For 12 crystals of two elements, we calculated the band gaps with RPBE, using the unnamed plane-wave code. The results are collected in the table that follows. One column is different in kind: the mean atomic mass is simply worked out from the formula of each crystal.

```
crystal     structure  mean atomic mass (u)  band gap (eV)
SiF4            I-43m                 20.82            7.8
SiO2           rutile                 20.03            4.8
ZrO2         P4_2/nmc                 41.07            4.0
Li2Se    antifluorite                 30.95            3.2
Ga2O3            R-3c                 37.49            2.2
Na2O     antifluorite                 20.66            1.8
AlSb      zinc blende                 74.37            1.3
PtAs2          pyrite                114.97            0.3
MnAs        NiAs type                 64.93            0.0
CsRe      zinc blende                159.56            0.0
SnTe        CsCl type                123.16            0.0
AlFe        CsCl type                 41.41            0.0
```

There is a general tendency in the table for a higher mean atomic mass to go along with a smaller band gap. Compare ZrO2 and Na2O: the mean atomic mass is higher for ZrO2 (41.07 u, against 20.66 u), while the band gap is larger (4.0 eV, against 1.8 eV). Although ZrO2 and AlFe share almost the same mean atomic mass, 41.07 u and 41.41 u, the band gap of ZrO2 is 4.0 eV and that of AlFe is 0.0 eV.